**Sheets that contain tellurium compared by mean nearest-neighbour distance, energy above the bulk, effective hole mass and minimum direct gap**

The table lists the mean nearest-neighbour distance, energy above the bulk, effective hole mass and minimum direct gap of 7 sheets that contain tellurium, calculated with rev-vdW-DF2 in VASP.

<table>
<tr><th>crystal</th><th>form</th><th>mean nearest-neighbour distance (Å)</th><th>energy above the bulk (J/m²)</th><th>hole mass (mₑ)</th><th>minimum direct gap (eV)</th></tr>
<tr><td>ZnSnTe2</td><td>2 layers</td><td>2.731</td><td>0.349</td><td>0.17</td><td>0.717</td></tr>
<tr><td>Ga2TeS</td><td>single layer</td><td>2.485</td><td>0.274</td><td>0.17</td><td>0.853</td></tr>
<tr><td>ZnBi2Te4</td><td>single layer</td><td>2.990</td><td>0.356</td><td>0.37</td><td>0.996</td></tr>
<tr><td>BiSb5Te9</td><td>single layer</td><td>3.044</td><td>0.356</td><td>0.51</td><td>0.961</td></tr>
<tr><td>W2TeS3</td><td>single layer</td><td>2.464</td><td>0.377</td><td>0.52</td><td>1.607</td></tr>
<tr><td>WMoTeSe3</td><td>single layer</td><td>2.571</td><td>0.369</td><td>0.59</td><td>1.318</td></tr>
<tr><td>BiTeCl</td><td>2 layers</td><td>2.980</td><td>0.312</td><td>1.49</td><td>1.024</td></tr>
</table>

Broadly, a larger minimum direct gap goes with a higher energy above the bulk in this set. BiTeCl runs against this trend: its minimum direct gap is larger than that of BiSb5Te9 (1.024 eV against 0.961 eV), yet its energy above the bulk, at 0.312 J/m², is lower than the 0.356 J/m² of BiSb5Te9. The highest energy above the bulk in the table belongs to W2TeS3 (0.377 J/m²), the lowest to Ga2TeS (0.274 J/m²).